### Results for films with (110) faces: band gap, ionisation energy and electron affinity

Below are the band gap, ionisation energy and electron affinity of 10 films with (110) faces. They were calculated with CP2K 2026.2, using PBE+D3. All structures used here had been relaxed beforehand with PBEsol.

| crystal | crystal structure | film | band gap (eV) | ionisation energy (eV) | electron affinity (eV) |
|---|---|---|---|---|---|
| GaP(110) | zinc blende | 15.4 Å | 1.1 | 5.3 | 4.241 |
| RbK2Cl3(110) | I4/mmm | 12.7 Å | 5.0 | 6.1 | 1.172 |
| Na2BrCl(110) | P4/mmm | 14.4 Å | 4.6 | 6.7 | 2.046 |
| KHS(110) | P2_1/m | 9.5 Å | 3.2 | 4.6 | 1.351 |
| InCuSe2(110) | I-42d | 6.1 Å | 0.7 | 5.1 | 4.393 |
| MgZnO2(110) | P4/mmm | 10.6 Å | 1.3 | 4.6 | 3.309 |
| InAs(110) | zinc blende | 6.5 Å | 0.4 | 4.9 | 4.465 |
| CdGeAs2(110) | – | 8 Å, As at the surface | 0.6 | 4.8 | 4.199 |
| Cs2RbI3(110) | I4/mmm | 3.8 Å | 3.6 | 5.0 | 1.410 |
| Cd2Ge2BiAs3(110) | – | 8 Å, Bi at the surface | 0.4 | 4.3 | 3.913 |

Of the entries, 3 contain arsenic. Their mean band gap was 0.5 eV, compared with 2.8 eV for the others. Band gap and electron affinity tended to move in opposite directions: where the band gap was larger, the electron affinity was mostly smaller. Against this tendency, the electron affinity of InCuSe2(110) (4.393 eV) was larger than that of Cd2Ge2BiAs3(110) (3.913 eV), even though its band gap was larger (0.7 eV against 0.4 eV). Another exception was found for Na2BrCl(110) and KHS(110). The band gap of Na2BrCl(110), 4.6 eV, was larger than that of KHS(110), 3.2 eV, but the electron affinity of Na2BrCl(110), 2.046 eV, was larger than that of KHS(110), 1.351 eV.